# Notes on density and volume per atom in crystals of three elements

Calculated density and volume per atom for 9 crystals of three elements (SevenNet-0, SevenNet). The mean atomic mass needs no calculation beyond the formula.

| crystal | structure | mean atomic mass (u) | density (g/cm³) | volume per atom (Å³) |
|---|---|---|---|---|
| Si3Ge4Sn3 | R3m | 73 | 4.654 | 26.1 |
| Li6Hf2Se7 | C2/c | 63 | 4.888 | 21.5 |
| LaAlSi | I4_1md | 65 | 4.690 | 22.9 |
| Ti3Al2Ni3 | Pm | 47 | 5.708 | 13.6 |
| ZrHfO4 | P2_1/m | 56 | 8.028 | 11.5 |
| TiSn3S8 | R-3m | 55 | 3.913 | 23.4 |
| TiNbO4 | P2_1/c | 34 | 5.392 | 10.5 |
| TiNiSi4 | R-3m | 36 | 4.041 | 15.0 |
| HfGeO3 | Amm2 | 60 | 7.077 | 14.0 |

Most crystals with a higher density have a smaller volume per atom, but the trend is not strict. The trend fails for LaAlSi and TiNiSi4. Although the density of LaAlSi is higher (4.690 g/cm³, against 4.041 g/cm³), its volume per atom is larger, at 22.9 Å³ against 15.0 Å³. Why LaAlSi is denser than TiNiSi4 despite its larger volume per atom: its atoms are heavier on average (65 u against 36 u). Since density is mass over volume per atom, that accounts for it. Mean volume per atom: 12.0 Å³ for the 3 crystals that contain oxygen, 20.4 Å³ for the rest. Of all entries, Si3Ge4Sn3 shows the largest volume per atom (26.1 Å³) and TiNbO4 the smallest (10.5 Å³).